Below, the table shows the densities of 6 crystals that contain aluminium, as we calculate them with SevenNet-l3i5 in SevenNet. We obtain the mean atomic mass from the formula, not from the calculations.

| crystal | density (g/cm³) | mean atomic mass (u) |
|---|---|---|
| Al2GaN3 (Immm) | 5.18 | 27.62 |
| Al2Mo (CdI2 type) | 5.45 | 49.97 |
| LaAlSe3 (cubic perovskite) | 5.58 | 80.56 |
| K2NaAlF6 (Fm-3m) | 2.86 | 24.22 |
| AlCo2 (P-3m1) | 6.97 | 48.28 |
| Sc3AlIn2N6 (P31m) | 4.62 | 39.63 |

The density and the mean atomic mass mostly rise together: a higher density usually comes with a higher mean atomic mass. Compared with Sc3AlIn2N6, Al2GaN3 goes against the trend. It has a higher density, 5.18 g/cm³ instead of 4.62 g/cm³, and still its mean atomic mass of 27.62 u is lower than the 39.63 u of Sc3AlIn2N6. The atoms of Sc3AlIn2N6 are heavier, yet Sc3AlIn2N6 is less dense than Al2GaN3. The reason is that they take up more room, 14.2 Å³ per atom against 8.8 Å³. Since density is the mean atomic mass divided by the volume per atom, the extra volume outweighs the extra mass. The density ranges from 2.86 g/cm³ for K2NaAlF6 up to 6.97 g/cm³ for AlCo2.